This table summarises the minimum direct gap and electron affinity of 10 films that contain arsenic. Each value comes from an HSE06@PBE calculation run in GPAW. These calculations start from structures that had already been relaxed with r2SCAN.

```
crystal          crystal structure    film  minimum direct gap (eV)  electron affinity (eV)
Ga2InAsP2(010)                  Cm   6.0 Å                     1.59                   4.516
ZnSiAsP(010)                    Cc  11.6 Å                     1.75                   4.335
In4AsP3(010)                    Cm   6.3 Å                     1.89                   3.975
Ga6SbAs5(10-10)               P31m  18.2 Å                     1.32                   3.757
AlGa4As5(100)                 Imm2   8.1 Å                     1.69                   3.728
AlGaBAs3(11-20)               P3m1   3.8 Å                     2.36                   3.557
Ga5As2P3(100)                   C2  17.5 Å                     1.75                   3.413
AlGa3As3P(010)                  Cm   4.0 Å                     2.61                   3.404
MgBe2As2(11-20)              P-3m1   3.8 Å                     2.47                   3.202
RbAsF6(11-20)                  R-3   7.6 Å                     8.23                   3.066
```

As a rule, though not in every case, the minimum direct gap is smaller where the electron affinity is larger. ZnSiAsP(010) and Ga6SbAs5(10-10) go against this tendency. ZnSiAsP(010) has the larger electron affinity (4.335 eV against 3.757 eV), yet its minimum direct gap is larger (1.75 eV against 1.32 eV).